Table of formation energy and volume per atom for crystals that contain tin

This entry collects formation energy and volume per atom of 14 crystals that contain tin, each obtained with r2SCAN in the unnamed code.

```
crystal           structure  formation energy (eV/atom)  volume per atom (Å³)
HfSn3O8                Immm                       -2.33                  12.2
SiGeSn2O8                P2                       -2.05                  10.0
Ti5SnN6                C2/m                       -1.38                  10.1
SnTeO5                 Pnma                       -1.03                  18.0
Nb3Ru3Si2GeSn            Pm                       -0.30                  17.1
SnSe            zinc blende                       -0.12                  38.0
CuAuSn               I4/mmm                       -0.06                  18.1
ZnSnN2                   Pm                        0.01                  13.6
Cu5Sn                   R32                        0.05                  13.1
CoCuSn2               P-3m1                        0.07                  17.6
Ge3Sn3As8                R3                        0.13                  25.4
SiGeSnPb5              P222                        0.26                  35.5
Si2Sn          antifluorite                        0.89                  23.0
Sn5C3                 P-43m                        0.94                  20.3
```

The formation energy ranges from -2.33 eV/atom for HfSn3O8 to 0.94 eV/atom for Sn5C3. As a rule, though not strictly, volumes per atom and formation energies rise together in this table. SnTeO5 and Cu5Sn go against this tendency: SnTeO5 has the larger volume per atom (18.0 Å³ against 13.1 Å³), yet its formation energy is lower (-1.03 eV/atom against 0.05 eV/atom). SnSe and CoCuSn2 likewise break the trend. The volume per atom of SnSe is larger, at 38.0 Å³ compared with 17.6 Å³, whereas its formation energy is lower: -0.12 eV/atom against 0.07 eV/atom for CoCuSn2. The mean formation energy is -1.80 eV/atom for the 3 crystals that contain oxygen and 0.04 eV/atom for all others.